We used VASP with PBEsol to calculate the effective electron mass, birefringence, refractive index and density of 6 crystals that contain oxygen. The table shows what came out.

| crystal | structure | electron mass (mₑ) | birefringence, extraordinary less ordinary index | long-wavelength refractive index | density (g/cm³) |
|---|---|---|---|---|---|
| BaSrZrSnO6 | F-43m | 0.4 | 0.0000 | 2.12 | 6.261 |
| SiSn6O8 | F-43m | 0.4 | 0.0000 | 2.40 | 5.299 |
| KLiTa2O6 | Fm-3m | 0.4 | 0.0000 | 2.33 | 6.728 |
| Mg2ZrTiO6 | P4mm | 0.5 | -0.0300 | 2.00 | 3.589 |
| YbYAl2O6 | P-3m1 | 0.4 | -0.0463 | 1.95 | 5.984 |
| SrCO3 | R-3c | 0.7 | -0.1750 | 1.63 | 3.430 |

The density ranges from 3.430 g/cm³ for SrCO3 up to 6.728 g/cm³ for KLiTa2O6. When we compare the effective electron mass with the density, we see that a larger effective electron mass usually comes with a lower density.